For 9 point defects in crystals that contain boron, we calculated the substitution energy, density of states near the Fermi level and maximum atomic spin moment with PBEsol, using VASP 6.6.1. The results are collected in the table below.

| crystal | crystal structure | defect | substitution energy (eV) | DOS within 0.4 eV of the Fermi level (states/eV per atom) | max. spin moment of an atom (μB) |
|---|---|---|---|---|---|
| FeNi3B4 | Pm | Mo-doped, cell of 32 atoms | 0.452 | 0.4 | 0.7 |
| Fe2MoB4 | Immm | Nb-doped, cell of 35 atoms | −0.818 | 0.6 | 0.8 |
| Co2B | I4/mcm | P-doped, cell of 24 atoms | −0.108 | 1.1 | 0.9 |
| Co3NiB2 | Cmmm | Cu-doped, cell of 36 atoms | 0.511 | 1.0 | 1.0 |
| Mn2AlB2 | Cmmm | Fe-doped, cell of 25 atoms | 0.234 | 0.6 | 1.2 |
| YCo4B | P6/mmm | Ca-doped, cell of 36 atoms | 1.337 | 1.1 | 1.6 |
| Fe2B | I4/mcm | Cu-doped, cell of 24 atoms | 1.068 | 0.9 | 1.8 |
| MnFe2NiB2 | Fmm2 | Cu-doped, cell of 36 atoms | 0.971 | 0.8 | 2.1 |
| MnB2 | P6/mmm | Al-doped, cell of 24 atoms | 3.497 | 0.3 | 2.2 |

Of all entries, Al-doped MnB2 shows the highest substitution energy and Nb-doped Fe2MoB4 the lowest, at 3.497 eV and −0.818 eV respectively. As a rule, though not without exceptions, the crystals with the higher substitution energies also show the larger maximum atomic spin moments. Compared with P-doped Co2B, Mo-doped FeNi3B4 has a higher substitution energy (0.452 eV versus −0.108 eV) but a maximum atomic spin moment that is smaller (0.7 μB versus 0.9 μB), contrary to the general tendency. A mean substitution energy of 1.567 eV is found for the 3 crystals that contain manganese, compared with 0.407 eV for the rest.

Defect energies are for neutral defects, with atoms exchanged with the pure elements.